# Young's modulus, transverse speed of sound, elastic constant C13 and density of crystals of space group R-3m that contain tellurium

Here you find 8 crystals of space group R-3m that contain tellurium, each with its Young's modulus, transverse speed of sound, elastic constant C13 and density. These numbers come from PET-OMAD-S calculations run in UPET 0.3.1.

| crystal | Young's modulus (GPa) | transverse speed of sound (km/s) | C13 (GPa) | density (g/cm³) |
|---|---|---|---|---|
| GaAuTe2 | 76 | 1.76 | 63.40 | 9.2 |
| Bi4Te3 | 41 | 1.35 | 30.82 | 8.6 |
| AgBiTe2 | 49 | 1.47 | 42.96 | 8.4 |
| ZnPbTe2 | 48 | 1.50 | 38.34 | 8.0 |
| Zn2TeSe | 70 | 1.97 | 51.83 | 6.8 |
| Ge2TeS | 102 | 2.70 | 38.25 | 5.7 |
| CsYTe2 | 42 | 1.78 | 19.76 | 5.3 |
| KLaTe2 | 28 | 1.50 | 18.05 | 4.8 |

Crystals with a higher elastic constant C13 mostly have a higher Young's modulus as well. This does not hold for AgBiTe2 and Ge2TeS. The elastic constant C13 of AgBiTe2 is higher (42.96 GPa against 38.25 GPa), but its Young's modulus of 49 GPa is lower than the 102 GPa of Ge2TeS. Of all crystals here, KLaTe2 comes out with the lowest elastic constant C13, 18.05 GPa. At the other end is GaAuTe2, with 63.40 GPa. Compare ZnPbTe2 and Ge2TeS: with an elastic constant C13 of 38.34 GPa and 38.25 GPa, they are very close, yet the Young's modulus is 48 GPa for one and 102 GPa for the other.